**Calculated change in volume per atom, distance to the site's neighbours and substitution energy of tantalum-doped crystals**

Calculations with r2SCAN in the unnamed code supply the change in volume per atom, distance to the site's neighbours and substitution energy of 7 tantalum-doped crystals, and these values make up the table below.

| crystal | crystal structure | defect | change in volume (%) | mean distance to neighbours (Å) | substitution energy (eV) |
|---|---|---|---|---|---|
| Nb4N3 | I4/mmm | Ta-doped, cell of 35 atoms | -0.06 | 2.1786 | 0.1 |
| Hf2CN | C2/m | Ta-doped, cell of 32 atoms | -0.69 | 2.2636 | 1.6 |
| Hf5N4 | R-3m | Ta-doped, cell of 36 atoms | -0.51 | 2.2736 | 1.8 |
| VB2 | P6/mmm | Ta-doped, cell of 24 atoms | 2.63 | 2.3435 | 0.5 |
| NiSi2 | fluorite | Ta-doped, cell of 24 atoms | 4.71 | 2.5167 | 3.1 |
| ZnTe | zinc blende | Ta-doped, cell of 32 atoms | 1.71 | 2.7332 | 3.6 |
| ThGa2 | P6/mmm | Ta-doped, cell of 24 atoms | -3.50 | 3.1342 | 3.8 |

The substitution energy is highest for Ta-doped ThGa2, which reaches 3.8 eV, and lowest for Ta-doped Nb4N3, which has 0.1 eV. A general tendency may be observed here: the larger the distance to the site's neighbours, the higher, as a rule, the substitution energy. The tendency does not hold in every case. Compare Ta-doped VB2 and Ta-doped Hf2CN: the former has the larger distance to the site's neighbours (2.3435 Å against 2.2636 Å), but its substitution energy is lower (0.5 eV against 1.6 eV). The 3 crystals that contain nitrogen have a mean substitution energy of 1.2 eV, the others one of 2.8 eV.

The defects are taken to be neutral, and their energies refer to atoms exchanged with the pure elements.